Crystals that contain phosphorus: volume per atom and density

Calculated with PBEsol in VASP 6.6.1, the volume per atom and density of 12 crystals that contain phosphorus are set out below. Unlike the other values, the mean atomic mass is fixed by the formula and was not calculated. It should be borne in mind that calculations such as these do not establish whether the crystals can be made. Several exist only on paper.

```
crystal,structure,volume per atom (Å³),density (g/cm³),mean atomic mass (u)
CdGeSbP,R3m,26.818,5.2,84
In2AsP,Pmc2_1,26.761,5.2,84
TiWPS,P-6m2,15.288,8.0,74
AlB3P4,P-43m,13.686,2.8,23
Ga4As2PN,I-4,18.587,5.3,59
Ta5NbAs2P4,Cm,16.006,11.0,106
Nb2AsP,Pc,16.340,7.4,73
BaMoP2O8,P-3m1,14.496,4.0,35
Al2PN,R-3m,11.812,3.5,25
TaNb2P3,Amm2,15.545,8.2,77
Ga6Sb2As3P,Cm,20.228,6.3,76
Sb2PCl,P3m1,24.653,5.2,77
```

The values of volume per atom span the interval between Al2PN, with 11.812 Å³, and CdGeSbP, with 26.818 Å³. The mean atomic masses and volumes per atom broadly rise together: crystals with a higher mean atomic mass mostly show a larger volume per atom. The tendency does not hold for Ta5NbAs2P4 and Sb2PCl. Here the crystal with the higher mean atomic mass, Ta5NbAs2P4 (106 u against 77 u), has the smaller volume per atom (16.006 Å³ against 24.653 Å³). The comparison of TaNb2P3 with Ga4As2PN gives a further exception. The mean atomic mass is 77 u for TaNb2P3 and 59 u for Ga4As2PN, so TaNb2P3 has the higher mean atomic mass, yet its volume per atom of 15.545 Å³ is smaller than the value of 18.587 Å³ for Ga4As2PN. The 3 crystals that contain antimony have a mean volume per atom of 23.900 Å³, against 16.502 Å³ for the rest.